Table of mean nearest-neighbour distance, Debye temperature, density and density of states near the Fermi level for crystals with the Heusler structure

The table lists mean nearest-neighbour distance, Debye temperature, density and density of states near the Fermi level for 10 crystals with the Heusler structure. All values were calculated at the PBEsol level with GPAW.

```json
[
  {"crystal": "AlOs2Mo", "mean nearest-neighbour distance (Å)": 2.6382, "elastic Debye temperature (K)": 398, "density (g/cm³)": 14.78, "DOS within 0.2 eV of the Fermi level (states/eV per atom)": 0.603},
  {"crystal": "HfRu2Sn", "mean nearest-neighbour distance (Å)": 2.7585, "elastic Debye temperature (K)": 396, "density (g/cm³)": 12.83, "DOS within 0.2 eV of the Fermi level (states/eV per atom)": 0.119},
  {"crystal": "LuTlCu2", "mean nearest-neighbour distance (Å)": 2.8132, "elastic Debye temperature (K)": 231, "density (g/cm³)": 12.27, "DOS within 0.2 eV of the Fermi level (states/eV per atom)": 0.302},
  {"crystal": "CaCdAu2", "mean nearest-neighbour distance (Å)": 2.9787, "elastic Debye temperature (K)": 161, "density (g/cm³)": 11.15, "DOS within 0.2 eV of the Fermi level (states/eV per atom)": 0.375},
  {"crystal": "ZrNi2Sn", "mean nearest-neighbour distance (Å)": 2.6948, "elastic Debye temperature (K)": 328, "density (g/cm³)": 9.02, "DOS within 0.2 eV of the Fermi level (states/eV per atom)": 0.575},
  {"crystal": "LuYCu2", "mean nearest-neighbour distance (Å)": 2.9309, "elastic Debye temperature (K)": 274, "density (g/cm³)": 8.37, "DOS within 0.2 eV of the Fermi level (states/eV per atom)": 0.522},
  {"crystal": "YInCu2", "mean nearest-neighbour distance (Å)": 2.8301, "elastic Debye temperature (K)": 301, "density (g/cm³)": 7.87, "DOS within 0.2 eV of the Fermi level (states/eV per atom)": 0.333},
  {"crystal": "KAg2Sb", "mean nearest-neighbour distance (Å)": 3.0808, "elastic Debye temperature (K)": 153, "density (g/cm³)": 6.95, "DOS within 0.2 eV of the Fermi level (states/eV per atom)": 0.155},
  {"crystal": "Ca2LiTl", "mean nearest-neighbour distance (Å)": 3.2955, "elastic Debye temperature (K)": 240, "density (g/cm³)": 4.39, "DOS within 0.2 eV of the Fermi level (states/eV per atom)": 0.495},
  {"crystal": "Ca2LiIn", "mean nearest-neighbour distance (Å)": 3.3010, "elastic Debye temperature (K)": 289, "density (g/cm³)": 3.03, "DOS within 0.2 eV of the Fermi level (states/eV per atom)": 0.542}
]
```

A larger mean nearest-neighbour distance mostly goes with a lower Debye temperature here. Compare Ca2LiIn (mean nearest-neighbour distance 3.3010 Å, Debye temperature 289 K) with LuTlCu2 (mean nearest-neighbour distance 2.8132 Å, Debye temperature 231 K). Here the crystal with the larger mean nearest-neighbour distance has the higher Debye temperature. The highest Debye temperature in the table belongs to AlOs2Mo, at 398 K. The lowest belongs to KAg2Sb, at 153 K.